This table gives calculated minimum direct gaps for 10 crystals that contain silicon. The calculations used PBE+D3(BJ) and were run in VASP 6.6.1. The calculations start from structures previously relaxed with PBEsol. The mean atomic mass is not a calculated result but follows directly from the chemical formula.

```json
[
  {"crystal": "Cu2HgSiSe4", "structure": "I-4", "minimum direct gap (eV)": 0.15, "mean atomic mass (u)": 84.0},
  {"crystal": "SiGe9", "structure": "R3m", "minimum direct gap (eV)": 0.21, "mean atomic mass (u)": 68.2},
  {"crystal": "Sr3SiS", "structure": "P3m1", "minimum direct gap (eV)": 0.65, "mean atomic mass (u)": 64.6},
  {"crystal": "MgAg2SiS4", "structure": "I-4", "minimum direct gap (eV)": 2.01, "mean atomic mass (u)": 49.5},
  {"crystal": "SiGe5N8", "structure": "I-4", "minimum direct gap (eV)": 2.19, "mean atomic mass (u)": 35.9},
  {"crystal": "Si3N4", "structure": "I-43d", "minimum direct gap (eV)": 4.26, "mean atomic mass (u)": 20.0},
  {"crystal": "SiC", "structure": "zinc blende", "minimum direct gap (eV)": 4.54, "mean atomic mass (u)": 20.0},
  {"crystal": "Si2GeO6", "structure": "C222", "minimum direct gap (eV)": 4.69, "mean atomic mass (u)": 25.0},
  {"crystal": "Si3N4", "structure": "P31c", "minimum direct gap (eV)": 4.75, "mean atomic mass (u)": 20.0},
  {"crystal": "SiO2", "structure": "P6_222", "minimum direct gap (eV)": 5.82, "mean atomic mass (u)": 20.0}
]
```

- Of the crystals listed, SiO2 has the largest minimum direct gap, at 5.82 eV, and Cu2HgSiSe4 has the smallest, at 0.15 eV.
- Crystals with a higher mean atomic mass generally have a smaller minimum direct gap.
- The tendency does not hold for Si2GeO6 and Si3N4 (I-43d): Si2GeO6 has the higher mean atomic mass of the two, 25.0 u against 20.0 u, but its minimum direct gap, 4.69 eV, is larger than that of Si3N4 (I-43d), 4.26 eV.